### Crystals of space group R-3m that contain nitrogen: mean nearest-neighbour distance and formation energy

The table lists mean nearest-neighbour distance and formation energy for 12 crystals of space group R-3m that contain nitrogen. All values were calculated with PET-OMat-S in UPET 0.3.1.

```
crystal     mean nearest-neighbour distance (Å)  formation energy (eV/atom)
ZrRuN2                                   2.1967                      -0.773
Hf2CN                                    2.2914                      -1.473
MgSiN2                                   1.9972                      -0.947
Zr2V3N5                                  2.1485                      -1.269
Hf3Si3N8                                 1.9008                      -1.081
Zr2Nb3N5                                 2.2492                      -1.285
ZrNb4N5                                  2.2320                      -1.092
TaWN                                     2.1886                      -0.430
ZrNbN2                                   2.2584                      -1.386
ScAl2GaN4                                2.0974                      -1.081
Zr2Hf2TiN5                               2.2403                      -1.798
Y2Sc5N7                                  2.3091                      -1.876
```

Y2Sc5N7 has the largest mean nearest-neighbour distance in the table: 2.3091 Å. Hf3Si3N8 has the smallest: 1.9008 Å. The mean nearest-neighbour distance and the formation energy tend to move in opposite directions. Crystals with a larger mean nearest-neighbour distance mostly have a lower formation energy. TaWN goes against this trend. Its mean nearest-neighbour distance is larger than that of Hf3Si3N8, 2.1886 Å against 1.9008 Å. Yet its formation energy is higher, -0.430 eV/atom against -1.081 eV/atom. ZrNb4N5 and Zr2Hf2TiN5 have nearly the same mean nearest-neighbour distance: 2.2320 Å and 2.2403 Å. Their formation energies differ clearly: -1.092 eV/atom and -1.798 eV/atom.